The ionisation energy, electron affinity and band gap of 11 films with (001) faces were calculated with revPBE, using GPAW 26.7.0, and are collected in the table. Before these calculations, the structures were relaxed with PBE.

```
crystal      crystal structure                     film  ionisation energy (eV)  electron affinity (eV)  band gap (eV)
BaF2(001)                 Pnma                   16.0 Å                    6.63                   0.925          5.709
BaSrS2(001)                  –  12 Å, Ba at the surface                    3.67                   1.375          2.291
SrS(001)                     –  12 Å, Sr at the surface                    4.46                   1.774          2.686
MgSiO3(001)               C2/c                    9.9 Å                    6.00                   2.998          3.000
SrPbS2(001)                  –  12 Å, Pb at the surface                    4.58                   3.101          1.475
HfTiO4(001)               P2/c                   10.2 Å                    5.91                   3.823          2.091
SrMgS2(001)                  –  12 Å, Mg at the surface                    5.92                   4.028          1.891
CoSbS(001)               P2_13                    8.8 Å                    4.44                   4.264          0.177
SnSe2(001)               Fd-3m                   11.1 Å                    5.58                   5.261          0.315
GeO2(001)             P4_12_12                    5.5 Å                    7.74                   5.372          2.373
GeSnO4(001)             P2_1/c                   10.3 Å                    6.88                   5.901          0.981
```

Of all the entries, GeSnO4(001) has the largest electron affinity, at 5.901 eV. The smallest is that of BaF2(001), at 0.925 eV. Crystals with a larger electron affinity mostly have a smaller band gap.

The tendency does not hold for GeO2(001) and SrPbS2(001). Although GeO2(001) has the larger electron affinity of the two (5.372 eV, 3.101 eV), its band gap of 2.373 eV is larger than the 1.475 eV of SrPbS2(001). MgSiO3(001) and BaSrS2(001) are a further exception. MgSiO3(001) has the larger electron affinity (2.998 eV against 1.375 eV), yet its band gap of 3.000 eV is larger than that of BaSrS2(001), which is 2.291 eV. The mean electron affinity is 4.524 eV over the 4 crystals that contain oxygen and 2.961 eV over the remainder.